**Table of maximum zone-centre phonon frequency without LO shift and minimum optical phonon frequency for crystals of space group P-6**

Below are 10 crystals of space group P-6 with their maximum zone-centre phonon frequency without LO shift and minimum optical phonon frequency. I computed every value in SevenNet 0.13.0 at the SevenNet-0 level.

```
crystal      max. phonon at Γ, no LO shift (cm⁻¹)  min. optical phonon at Γ (cm⁻¹)
Ti3Pt3Si2Ge                                   366                             29.4
Ti3Ir3Si2Ge                                   402                             58.3
Ti3Co3SiGe2                                   354                             90.4
NbMo2N3                                       577                            −85.2
TaNbN2                                        596                             95.4
Ba2MgS3                                       346                             62.2
V3Ga3N8                                       823                            −68.8
Ti3Co3Si2Ge                                   389                             91.6
TaCrN2                                        554                             60.0
Ba2ZnS3                                       302                             51.8
```

The maximum zone-centre phonon frequency without LO shift ranges from 302 cm⁻¹ for Ba2ZnS3 up to 823 cm⁻¹ for V3Ga3N8. The maximum zone-centre phonon frequency without LO shift and the minimum optical phonon frequency do not follow each other in any clear way here. Averaged over the 4 crystals that contain nitrogen, the maximum zone-centre phonon frequency without LO shift is 638 cm⁻¹. For the rest it is 360 cm⁻¹. If a phonon frequency below is negative, read it as imaginary. The structure is then not stable in this form. Calculations of this kind do not show whether all of these crystals can be made, and some of them exist only on paper.